# The distance to the site's neighbours and change in volume per atom of silver-doped crystals

This table gives 8 silver-doped crystals and their distance to the site's neighbours and change in volume per atom. All values come from PBEsol calculations run in the unnamed plane-wave code.

| crystal | crystal structure | defect | mean distance to neighbours (Å) | change in volume (%) |
|---|---|---|---|---|
| In | bcc | Ag-doped, cell of 32 atoms | 3.0290 | -1.28 |
| GaSb | zinc blende | Ag-doped, cell of 32 atoms | 2.6404 | -0.66 |
| Mg2Ge | antifluorite | Ag-doped, cell of 48 atoms | 2.7963 | -0.36 |
| Ir3W | P6_3/mmc | Ag-doped, cell of 24 atoms | 2.7573 | 0.63 |
| Au2PdSn3 | R-3c | Ag-doped, cell of 24 atoms | 2.8512 | 1.37 |
| TiAlCu2 | Heusler | Ag-doped, cell of 32 atoms | 2.6624 | 1.45 |
| BeSe | zinc blende | Ag-doped, cell of 54 atoms | 2.4819 | 1.64 |
| CaZnNiP2 | I-4m2 | Ag-doped, cell of 25 atoms | 2.5674 | 3.95 |

Among these crystals, the change in volume per atom is largest for Ag-doped CaZnNiP2 and smallest for Ag-doped In. The values are 3.95 % and -1.28 %. The distance to the site's neighbours and the change in volume per atom tend to move in opposite directions. A larger distance to the site's neighbours usually goes with a smaller change in volume per atom. The tendency does not hold for Ag-doped Au2PdSn3 and Ag-doped GaSb. The distance to the site's neighbours of Ag-doped Au2PdSn3 is larger: 2.8512 Å against 2.6404 Å. But its change in volume per atom is larger: 1.37 % against -0.66 %.